### Formation energy and mean nearest-neighbour distance of crystals of space group Pm-3m

Below are 12 crystals of space group Pm-3m with their formation energy and mean nearest-neighbour distance. All values were calculated in GPAW 26.7.0 at the PBEsol level.

```
crystal,formation energy (eV/atom),mean nearest-neighbour distance (Å)
Zn3CdTe4,-0.1632,2.8732
Cs2HgSe,-0.6881,3.5468
Te3Se5,0.0620,2.9244
ScZn3B,0.1925,2.2448
Sr3PbO,-1.5203,2.7742
Ca3TlN,-0.7056,2.6425
CaCd3O4,-1.5650,2.3523
Cd4SeS3,-0.5221,2.7260
InNi3N,-0.1704,2.0679
Tl4Br3Cl,-0.8907,3.2513
Y3InP4,-1.2045,2.7978
Al4As3P,-0.2535,2.6018
```

Sorting by formation energy does not put the mean nearest-neighbour distance in any recognisable order. Of all entries, Cs2HgSe shows the largest mean nearest-neighbour distance (3.5468 Å) and InNi3N the smallest (2.0679 Å).